### Surface energy and mean nearest-neighbour distance of films with (001) faces

This table covers 11 films with (001) faces. The columns give surface energy and mean nearest-neighbour distance, calculated with EAM using LAMMPS.

| crystal | crystal structure | film | surface energy (J/m²) | mean nearest-neighbour distance (Å) |
|---|---|---|---|---|
| Ag(001) | fcc | 10.4 Å | 0.702 | 2.8701 |
| AgAu4(001) | C2/m | 6.1 Å | 1.296 | 2.7532 |
| Zr(001) | fcc | 6.8 Å | 1.372 | 3.2135 |
| TiCu2(001) | Cmcm | 10.9 Å | 1.561 | 2.5708 |
| Au(001) | I4/mmm | 5.7 Å | 1.579 | 2.6808 |
| TiMo(001) | P2_1/m | 20.2 Å | 1.678 | 2.6984 |
| Ni(001) | fcc | 8.8 Å | 1.871 | 2.4862 |
| Nb(001) | bcc | 11.4 Å | 2.362 | 2.7892 |
| WMo(001) | Pmmm | 15.6 Å | 2.408 | 2.7208 |
| TaW2(001) | Fmmm | 13.5 Å | 2.523 | 2.7590 |
| W2Mo(001) | I4/mmm | 4.7 Å | 3.196 | 2.7069 |

The mean nearest-neighbour distance and the surface energy show no clear relation in this table. Zr(001) has the largest mean nearest-neighbour distance in the table, at 3.2135 Å. Ni(001) has the smallest, at 2.4862 Å.